### Table of effective electron mass, volume per atom and formation energy for crystals of four elements

The effective electron mass, volume per atom and formation energy given here for 10 crystals of four elements were calculated, with vdW-DF2 as the method and SIESTA as the code.

| crystal | structure | electron mass (mₑ) | volume per atom (Å³) | formation energy (eV/atom) |
|---|---|---|---|---|
| Zn3CdSe2S2 | P3m1 | 0.08 | 24.68 | -0.896 |
| Ca2ZnCdO4 | P-42m | 0.30 | 16.88 | -2.419 |
| Ba3Zr2SnO9 | P4/mmm | 0.40 | 15.88 | -3.376 |
| Ba3Hf2SnO9 | P4/mmm | 0.38 | 15.62 | -3.413 |
| ZrTiPb2O6 | Cm | 0.56 | 15.00 | -2.747 |
| Ba3Ti2SnO9 | Pmm2 | 0.64 | 14.72 | -3.226 |
| RbKMg2F6 | Fm-3m | 0.50 | 14.10 | -3.680 |
| Li8PH2N | I-4 | 0.49 | 12.46 | -0.655 |
| Li2ZnCdF6 | R3 | 0.53 | 11.72 | -3.019 |
| ScTaSi2O8 | I-4m2 | 1.94 | 11.03 | -3.228 |

In most cases, the crystal with the larger effective electron mass has the smaller volume per atom. Against the tendency, the volume per atom of ZrTiPb2O6 is larger than that of Li8PH2N (15.00 Å³ against 12.46 Å³), even though ZrTiPb2O6 has the larger effective electron mass (0.56 mₑ against 0.49 mₑ). The tendency also fails for Ba3Ti2SnO9 and Li2ZnCdF6. Although the effective electron mass of Ba3Ti2SnO9 (0.64 mₑ) is larger than that of Li2ZnCdF6 (0.53 mₑ), the volume per atom of Ba3Ti2SnO9 (14.72 Å³) is larger than that of Li2ZnCdF6 (11.72 Å³).